The table lists the estimated Vickers hardness, formation energy and mean nearest-neighbour distance of 12 crystals of space group Pm. All values were calculated with PET-MAD-S 1.6 in UPET 0.3.1.

```
crystal      estimated Vickers hardness (GPa)  formation energy (eV/atom)  mean nearest-neighbour distance (Å)
Ga2In2Sb3As                               3.8                     -0.2561                                2.606
In8Sb3As5                                 3.4                     -0.3047                                2.675
Ga6Sb3As2P                                5.5                     -0.3082                                2.481
Ga4Sb2AsP                                 5.7                     -0.3230                                2.461
AlGa5As3P2N                               7.0                     -0.3871                                2.258
Al5InSb2As4                               4.8                     -0.4249                                2.518
Al4Sb2AsP                                 5.3                     -0.4260                                2.479
Al5InSbAs5                                5.2                     -0.4912                                2.495
Al2In2As3P                                5.2                     -0.4996                                2.469
AlGa5As3P3                                6.7                     -0.5039                                2.395
Al2GaInP4                                 6.4                     -0.5684                                2.384
Si5SnN8                                  14.4                     -0.9612                                1.749
```

Estimated Vickers hardness and mean nearest-neighbour distance tend to move in opposite directions. Where the estimated Vickers hardness is higher, the mean nearest-neighbour distance is usually smaller. The trend does not hold for Ga6Sb3As2P and Al2In2As3P. Ga6Sb3As2P has a higher estimated Vickers hardness than Al2In2As3P (5.5 GPa and 5.2 GPa). Its mean nearest-neighbour distance of 2.481 Å is still larger than the 2.469 Å of Al2In2As3P. The estimated Vickers hardness of Si5SnN8 is the highest in this set, at 14.4 GPa. At the other end, In8Sb3As5 has an estimated Vickers hardness of 3.4 GPa. Of the crystals listed, 7 contain antimony. These have a mean estimated Vickers hardness of 4.8 GPa, compared with 7.9 GPa for the remainder.